Calculated substitution energy, density of states near the Fermi level, change in volume per atom and distance to the site's neighbours of phosphorus-doped crystals

Here we report calculated substitution energy, density of states near the Fermi level, change in volume per atom and distance to the site's neighbours for 9 phosphorus-doped crystals. All values come from PBE calculations run in Quantum ESPRESSO.

| crystal | crystal structure | defect | substitution energy (eV) | DOS within 0.4 eV of the Fermi level (states/eV per atom) | change in volume (%) | mean distance to neighbours (Å) |
|---|---|---|---|---|---|---|
| Ti2C | R-3m | P-doped, cell of 36 atoms | 0.62 | 0.67 | 2.23 | 2.3264 |
| ZrTiN2 | P4/mmm | P-doped, cell of 32 atoms | 3.84 | 0.44 | 3.73 | 2.3791 |
| ZrHf3Nb2N6 | P3m1 | P-doped, cell of 36 atoms | 2.62 | 0.37 | 2.96 | 2.4488 |
| Zr3CN2 | C2/m | P-doped, cell of 24 atoms | 1.20 | 0.31 | 3.49 | 2.4673 |
| HfN | rock salt | P-doped, cell of 32 atoms | 3.26 | 0.30 | 3.39 | 2.4285 |
| Si2GeC | P6_3mc | P-doped, cell of 32 atoms | -0.77 | 0.19 | 4.79 | 2.3815 |
| GePb | zinc blende | P-doped, cell of 32 atoms | 0.09 | 0.19 | -0.05 | 2.7653 |
| ZrC | rock salt | P-doped, cell of 32 atoms | 0.06 | 0.18 | 2.54 | 2.4876 |
| ZrHfGe2S2 | P4mm | P-doped, cell of 24 atoms | 0.61 | 0.17 | 0.09 | 2.6900 |

P-doped Ti2C has the highest density of states near the Fermi level in the table, at 0.67 states/eV per atom, and P-doped ZrHfGe2S2 has the lowest density of states near the Fermi level, at 0.17 states/eV per atom. Crystals with a higher density of states near the Fermi level mostly show a smaller distance to the site's neighbours, although not every pair need follow this. P-doped Zr3CN2 and P-doped Si2GeC run against this pattern. P-doped Zr3CN2 has the higher density of states near the Fermi level (0.31 states/eV per atom vs. 0.19 states/eV per atom), and still its distance to the site's neighbours, 2.4673 Å, is larger than the 2.3815 Å found for P-doped Si2GeC.

Each defect is neutral, and its energy is defined for atoms exchanged with the pure elements.